## Computed maximum zone-centre phonon frequency without LO shift and density for crystals that contain aluminium

The values in this table come from AM05 calculations in SIESTA 5.4.2 and cover the maximum zone-centre phonon frequency without LO shift and density of 18 crystals that contain aluminium.

```
crystal,"max. phonon at Γ, no LO shift (cm⁻¹)",density (g/cm³)
Na2AlGaS4 (I-4),450.3,2.5
AlCd2 (I4/mmm),245.3,6.9
LaAl3Hg (I4mm),360.5,6.6
Al2NiAg (Heusler),291.7,6.7
LiAl5S8 (F-43m),474.0,2.6
AlIn2As3 (Imm2),343.2,5.0
TaAlPb2O6 (Fm-3m),819.1,9.9
TiAl (WC type),351.3,3.8
AlCo (CsCl type),350.1,6.3
Ba2NbAlO6 (Fm-3m),758.2,6.5
AlIn2Sb3 (Imm2),304.8,5.2
Al2Pt (antifluorite),305.3,8.0
AlGa4 (P4/nbm),284.9,5.5
CaAl2 (I4/mmm),274.3,2.4
AlGaIn2Sb4 (P-42m),300.7,5.2
TaAlCo2 (P4/mmm),357.5,10.8
ZnAl4Cu (I422),341.3,4.3
AlRu2Mo (Heusler),327.9,9.7
```

Across these crystals, knowing the density tells little about the maximum zone-centre phonon frequency without LO shift. For LaAl3Hg and Ba2NbAlO6, the maximum zone-centre phonon frequency without LO shift differs clearly (360.5 cm⁻¹ and 758.2 cm⁻¹), although the density is nearly the same (6.6 g/cm³ and 6.5 g/cm³).